This entry collects the maximum atomic spin moments of 11 crystals of four elements. The values are results of r2SCAN calculations performed with VASP. Before these calculations, the structures were relaxed with a different method, PBE+U. It should be understood that the mean atomic mass follows from the formula and is not a calculated result.

```
crystal,structure,mean atomic mass (u),max. spin moment of an atom (μB)
La4ZnFeO8,P1,57,3.6
K2Co2Ag4O5,P2_1/c,54,2.5
V2Cd2PbO8,R-3m,51,0.0
TlFeMo2O8,P-3m1,48,4.2
Sr4NbVO8,Cmmm,44,1.7
V2Ni2PbO8,R-3,43,1.6
TiV2Ag6F18,P1,42,1.0
K3MnSn2O7,C2/c,40,3.6
LiNi2SnF9,Cccm,32,1.8
CaZn3Cr4O12,Im-3,32,2.2
RbNa2FeF5,P4/mbm,31,3.7
```

Of the crystals in the table, TlFeMo2O8 has the largest maximum atomic spin moment, at 4.2 μB, and V2Cd2PbO8 the smallest, at 0.0 μB. For the crystals listed, knowledge of the mean atomic mass gives little indication of the maximum atomic spin moment. Taking separately the 3 crystals that contain iron, one obtains a mean maximum atomic spin moment of 3.8 μB. The remaining crystals give 1.8 μB.